### Minimum direct gaps of crystals of space group C2/m

The numbers below are calculated, not measured. They give minimum direct gaps for 10 crystals of space group C2/m, from r2SCAN runs in GPAW. The structures were relaxed first, with rev-vdW-DF2. These calculations used them as they were. The mean atomic mass follows from the formula alone. The calculations don't give it.

| crystal | mean atomic mass (u) | minimum direct gap (eV) |
|---|---|---|
| Sn2OF2 | 58 | 2.83 |
| GaTlBr2Cl2 | 84 | 2.34 |
| GaInBr2Cl2 | 69 | 2.22 |
| NiPS3 | 37 | 1.63 |
| Sn2H2Se | 64 | 1.26 |
| PtSn3Se8 | 99 | 1.10 |
| WMoTe4 | 132 | 1.06 |
| FePS3 | 37 | 1.06 |
| MnBiS3 | 72 | 0.97 |
| Sn2H2O | 51 | 0.58 |

I see no clear link between mean atomic mass and minimum direct gap in this table.